**Calculated band gap and mean nearest-neighbour distance of crystals that contain scandium**

Using VASP 6.6.1, we computed the band gap and mean nearest-neighbour distance of 9 crystals that contain scandium at the PBE level. The results are listed in the table.

```
crystal    structure  band gap (eV)  mean nearest-neighbour distance (Å)
ScFeBiO       P4/nmm           0.00                                2.390
ScAuTe2          R3m           0.00                                2.772
Sc2Ag2Sn      P4/mbm           0.00                                2.846
YScV2O6        P-3m1           0.00                                2.023
Y2ScBN4         Pmm2           0.24                                1.946
Y2Sc3AlN6       Pmmm           0.25                                2.265
Sc2Sn2O7       Fd-3m           2.74                                2.101
LiSc2AuO4       C2/m           2.76                                1.993
ScAl2N3           Cm           3.48                                1.932
```

A comparison of Y2ScBN4 and ScAl2N3 reveals a clear difference in band gap (0.24 eV and 3.48 eV) despite nearly equal values of the mean nearest-neighbour distance (1.946 Å and 1.932 Å). In general, the band gap decreases as the mean nearest-neighbour distance increases, so that a larger mean nearest-neighbour distance mostly goes with a smaller band gap. Comparing Y2Sc3AlN6 and YScV2O6 shows a deviation from this behaviour, since Y2Sc3AlN6 combines a larger mean nearest-neighbour distance (2.265 Å against 2.023 Å) with a band gap that is larger (0.25 eV against 0.00 eV). A similar inversion also appears for Sc2Sn2O7 relative to Y2ScBN4: its mean nearest-neighbour distance is larger (2.101 Å against 1.946 Å), while its band gap of 2.74 eV is larger than the value of 0.24 eV obtained for Y2ScBN4. Separating the 3 crystals that contain yttrium from the rest gives mean values of the band gap of 0.16 eV and 1.50 eV, respectively.